All values in the table were calculated with LDA in GPAW and give the ionisation energy, electron affinity and minimum direct gap of 8 films with (11-20) faces that contain antimony.

| crystal | crystal structure | film | ionisation energy (eV) | electron affinity (eV) | minimum direct gap (eV) |
|---|---|---|---|---|---|
| Al2SbAs(11-20) | R3m | 18.7 Å | 5.052 | 4.55 | 0.94 |
| GaAlSb2(11-20) | R3m | 4.3 Å | 5.176 | 4.01 | 1.35 |
| AlGa2Sb3(11-20) | P3m1 | 8.6 Å | 4.845 | 4.26 | 1.05 |
| AlInSbN(11-20) | R3m | 3.8 Å | 5.456 | 3.86 | 1.68 |
| GaInSbAs(11-20) | P3m1 | 4.2 Å | 5.260 | 3.86 | 1.40 |
| BiSb(11-20) | R3m | 6.6 Å | 4.701 | 4.55 | 0.26 |
| GaBSbAs(11-20) | R3m | 7.6 Å | 5.080 | 4.55 | 0.90 |
| B2SbAs(11-20) | R3m | 7.0 Å | 5.207 | 4.96 | 0.70 |

- Of all entries, AlInSbN(11-20) has the highest ionisation energy and BiSb(11-20) the lowest ionisation energy, with 5.456 eV and 4.701 eV.
- In general, the ionisation energy is higher for crystals whose minimum direct gap is larger.
- Compared with B2SbAs(11-20), AlGa2Sb3(11-20) has the larger minimum direct gap (1.05 eV against 0.70 eV), yet its ionisation energy is lower, at 4.845 eV against 5.207 eV.